Using HSE06 as implemented in the unnamed code, we obtain the maximum atomic spin moment and gap between filled and empty levels of 12 point defects in crystals that contain oxygen, shown in the table. The structures come from a prior relaxation with PBEsol.

| crystal | crystal structure | defect | max. spin moment of an atom (μB) | gap between filled and empty levels (eV) |
|---|---|---|---|---|
| Sc2Si2O7 | C2/m | Sc vacancy, cell of 32 atoms | 0.52 | 0.653 |
| Li2TaNbO6 | R3 | Mo-doped, cell of 40 atoms | 0.50 | 0.000 |
| HfSiO4 | I4_1/amd | Au-doped, cell of 48 atoms | 0.37 | 0.882 |
| LaN3O6 | R3m | 6.67% C | 0.08 | 0.229 |
| TaSbO5 | Pm | N-doped, cell of 28 atoms | 0.73 | 2.953 |
| ZnCdO2 | Pmn2_1 | Zn vacancy, cell of 31 atoms | 0.51 | 0.108 |
| KLi4NbO5 | P-1 | W-doped, cell of 44 atoms | 0.40 | 1.764 |
| GaCuW2O8 | P2 | H interstitial, cell of 25 atoms | 0.65 | 0.924 |
| LaFeBi2O6 | R3 | Bi vacancy (3-fold site), cell of 29 atoms | 2.76 | 0.412 |
| MgO | rock salt | 12.5% Au | 0.52 | 1.673 |
| Na3VO4 | I-42m | Mo-doped, +2.4% biaxial strain in the (001) plane, cell of 32 atoms | 0.39 | 1.897 |
| La2LuYO6 | Pm | La vacancy (site 1 of 2), cell of 29 atoms | 0.63 | 0.823 |

The maximum atomic spin moment ranges from 0.08 μB for LaN3O6 with 6.67% C to 2.76 μB for the Bi vacancy in LaFeBi2O6. No consistent trend links the maximum atomic spin moment to the gap between filled and empty levels among the crystals listed. The mean maximum atomic spin moment is 1.16 μB among the 3 crystals that contain lanthanum and 0.51 μB among the others.